Outward shift of the neighbours, maximum gap near the Fermi level, maximum shift of a host atom and defect formation energy of point defects in crystals that contain nitrogen

We report here the outward shift of the neighbours, maximum gap near the Fermi level, maximum shift of a host atom and defect formation energy of 14 point defects in crystals that contain nitrogen, each calculated with PBEsol in the unnamed plane-wave code.

| crystal | crystal structure | defect | mean outward shift of neighbours (Å) | max. gap near the Fermi level (eV) | max. shift of a host atom (Å) | defect formation energy (eV) |
|---|---|---|---|---|---|---|
| AlN | wurtzite | Al vacancy, +2.4% biaxial strain in the (0001) plane, cell of 47 atoms | 0.2 | 2.9 | 0.25 | 6.491 |
| Si2GeN4 | P1 | Si vacancy (site 8 of 8), cell of 27 atoms | 0.1 | 2.4 | 0.25 | 11.952 |
| ScInN2 | R-3m | Sc vacancy, cell of 27 atoms | 0.2 | 2.3 | 0.17 | 9.023 |
| Li2SnN2 | P-3m1 | Li vacancy, cell of 44 atoms | -0.1 | 2.1 | 0.29 | 2.349 |
| ZnH4SeN2 | P2_1 | N-on-Se antisite, cell of 32 atoms | -0.1 | 1.8 | 0.34 | 3.487 |
| YSc2In2N5 | C2/m | In-on-Sc antisite, cell of 30 atoms | 0.1 | 1.8 | 0.07 | 4.420 |
| Sc3AlIn2N6 | P31m | Al-on-In antisite, cell of 36 atoms | -0.2 | 1.7 | 0.22 | -2.408 |
| Ga3AlN4 | P3m1 | N vacancy (site 2 of 4), +3% biaxial strain in the (0001) plane, cell of 31 atoms | -0.1 | 1.6 | 0.11 | 3.544 |
| AlIn3N4 | P-43m | N vacancy, cell of 31 atoms | 0.0 | 1.4 | 0.32 | 1.949 |
| Ga3InN4 | P6_3mc | Ga-on-In antisite, cell of 48 atoms | -0.2 | 1.2 | 0.15 | -1.195 |
| YScInN3 | P3m1 | Sc-on-In antisite, cell of 24 atoms | 0.0 | 0.9 | 0.06 | -4.184 |
| Sc6InN7 | C2/m | In-on-Sc antisite (site 3 of 3), cell of 28 atoms | 0.1 | 0.7 | 0.07 | 4.775 |
| Al4GaIn7N12 | P3m1 | Ga-on-In antisite (site 1 of 3), cell of 24 atoms | -0.1 | 0.5 | 0.18 | -1.151 |
| ScAlN2 | P4/mmm | N vacancy (next to 4 Al and 2 Sc), cell of 31 atoms | 0.1 | 0.4 | 0.19 | 3.443 |

- Crystals with a larger outward shift of the neighbours tend to have a higher defect formation energy as well.
- For the N vacancy in AlIn3N4 and the N-on-Se antisite in ZnH4SeN2, the trend does not hold: the outward shift of the neighbours is 0.0 Å for the N vacancy in AlIn3N4 and -0.1 Å for the N-on-Se antisite in ZnH4SeN2, whereas the defect formation energy is 1.949 eV and 3.487 eV, respectively, so the defect formation energy of the N vacancy in AlIn3N4 is lower.
- In the Sc-on-In antisite in YScInN3 and the Li vacancy in Li2SnN2 we find one more exception: the Sc-on-In antisite in YScInN3 has the larger outward shift of the neighbours (0.0 Å vs. -0.1 Å), while its defect formation energy is lower (-4.184 eV vs. 2.349 eV).
- Among the crystals listed, the highest defect formation energy is found for the Si vacancy in Si2GeN4, at 11.952 eV, while the Sc-on-In antisite in YScInN3 has the lowest, at -4.184 eV.

Only neutral defects are treated, and their energies correspond to atoms exchanged with the pure elements.